For this part of the work we calculated the density, mean nearest-neighbour distance and minimum direct gap of 11 crystals of space group Pmn2_1, using r2SCAN as implemented in VASP 6.6.1, and the results are collected in the table below.

```
crystal     density (g/cm³)  mean nearest-neighbour distance (Å)  minimum direct gap (eV)
AlBP2                  2.64                               2.0748                      0.9
AlHO2                  3.55                               1.3565                      6.9
MgCd2S3                3.91                               2.4934                      2.0
Mg2GaAgSe4             4.40                               2.4787                      2.1
FeOF                   4.63                               1.9352                      1.8
GaCd2AgS4              4.69                               2.3797                      1.6
AlInAs2                4.75                               2.4943                      1.1
GaHO2                  5.41                               1.3798                      4.1
TaNbO5                 6.02                               1.8775                      3.3
InHO2                  6.11                               1.4323                      2.5
Pb2SeS                 7.73                               2.9690                      0.7
```

Looking across the table, the mean nearest-neighbour distance and the minimum direct gap mostly move in opposite directions, so that a larger mean nearest-neighbour distance usually comes with a smaller minimum direct gap. Against this trend, MgCd2S3 combines a larger mean nearest-neighbour distance than AlBP2 (2.4934 Å versus 2.0748 Å) with a minimum direct gap that is larger (2.0 eV versus 0.9 eV). A further exception appears in the comparison of Mg2GaAgSe4 with FeOF, where the larger mean nearest-neighbour distance belongs to Mg2GaAgSe4 (2.4787 Å as opposed to 1.9352 Å) even though the minimum direct gap of Mg2GaAgSe4, 2.1 eV, is larger than that of FeOF, 1.8 eV.